# Calculated mean nearest-neighbour distance, minimum optical phonon frequency and transverse speed of sound for crystals of space group Pm

Below are the calculated mean nearest-neighbour distance, minimum optical phonon frequency and transverse speed of sound of 11 crystals of space group Pm. The calculations used SevenNet-l3i5 as implemented in SevenNet. The mean atomic mass is not a result of the calculations, but follows directly from the chemical formula.

```
crystal      mean nearest-neighbour distance (Å)  min. optical phonon at Γ (cm⁻¹)  transverse speed of sound (km/s)  mean atomic mass (u)
WSiC2                                       1.91                               44                              2.54                    59
HfSi5N8                                     1.76                               54                              3.73                    31
Sc2AlGaN4                                   1.97                              102                              3.68                    30
NiPt3Si3Ge                                  2.41                               33                              1.74                   100
ZrHf2SnO8                                   2.07                               60                              2.72                    58
ZrHfTi2Si8                                  2.54                              103                              3.71                    49
Ti3MoSi4                                    2.48                              141                              3.88                    44
Mg3CdCo2Te6                                 2.67                               22                              1.33                    89
HfSi3Ge2C2                                  2.02                               58                              2.28                    54
Co3Ni5Si8                                   2.29                               96                              2.75                    43
CoNi2RuB4                                   1.97                              116                              2.98                    40
```

Crystals with a higher transverse speed of sound tend to have a lower mean atomic mass, though not in every case. The tendency does not hold for Ti3MoSi4 and Sc2AlGaN4. Although the transverse speed of sound of Ti3MoSi4 is higher (3.88 km/s compared with 3.68 km/s), its mean atomic mass of 44 u is higher than the 30 u of Sc2AlGaN4. The highest transverse speed of sound in the table belongs to Ti3MoSi4 (3.88 km/s), the lowest to Mg3CdCo2Te6 (1.33 km/s).